This table covers 15 crystals that contain oxygen. Its columns give the net spin moments per atom. The numbers come from RPBE calculations run in GPAW 26.7.0. Before these calculations, the structures were relaxed. The method used for that step was PBEsol. Note the mean atomic mass in the table. It depends only on the formula and is not a calculation result.

```
crystal	structure	mean atomic mass (u)	net moment per atom (μB)
ScTiSb2O6	Pmm2	43	0.062
TiTaO4	Cmmm	49	0.097
NaLaTaRuO6	F-43m	54	0.099
NbRuPb2O6	I4/m	70	0.100
VP2O7	P2_1/c	22	0.100
Mg2ZnCuO4	Pm	30	0.119
RuSnPb2O6	I4/m	73	0.200
Sr2HfRuO6	C2/m	55	0.200
ZrRuPb2O6	I4/m	70	0.200
V2O3	R-3c	30	0.450
ZnFe5O8	F-43m	34	0.571
BaFe2PbO6	P4/mmm	55	0.724
Mn2MoSiO7	Cm	31	0.909
ZrTiMn2O6	R3	34	1.000
ZnFe4GeO8	F-43m	35	1.286
```

Which crystal has the largest net spin moment per atom? The answer is ZnFe4GeO8, with 1.286 μB. The smallest net spin moment per atom is found for ScTiSb2O6, with 0.062 μB. Does the mean atomic mass depend on the net spin moment per atom here? The table gives no clear sign of it.